# Calculated formation energy and band gap on the k-point mesh for crystals of space group Pnma

Below are formation energy and band gap on the k-point mesh for 8 crystals of space group Pnma. The values come from PBE+U calculations run in VASP. A gap below 0.1 eV counts as zero. These results say nothing about whether each crystal can be made. A few exist only on paper.

| crystal | formation energy (eV/atom) | gap on the k-point mesh (eV) |
|---|---|---|
| EuCoGe | -0.29 | 0.00 |
| LiVBO4 | -2.61 | 2.58 |
| LiEuRh | -0.16 | 0.00 |
| SrCrSbO4 | -2.26 | 1.66 |
| NaCoSiO4 | -2.24 | 1.30 |
| CsRbMn2O3 | -1.63 | 0.68 |
| CsEuBr3 | -2.33 | 2.89 |
| VMnAgO4 | -1.89 | 1.97 |

Sorting by formation energy brings out an inverse trend. A higher formation energy generally means a smaller band gap on the k-point mesh. Against the trend, CsEuBr3 has a higher formation energy than LiVBO4, -2.33 eV/atom against -2.61 eV/atom, and a band gap on the k-point mesh that is larger, 2.89 eV against 2.58 eV. LiEuRh has the highest formation energy in the table, -0.16 eV/atom. LiVBO4 has the lowest, -2.61 eV/atom.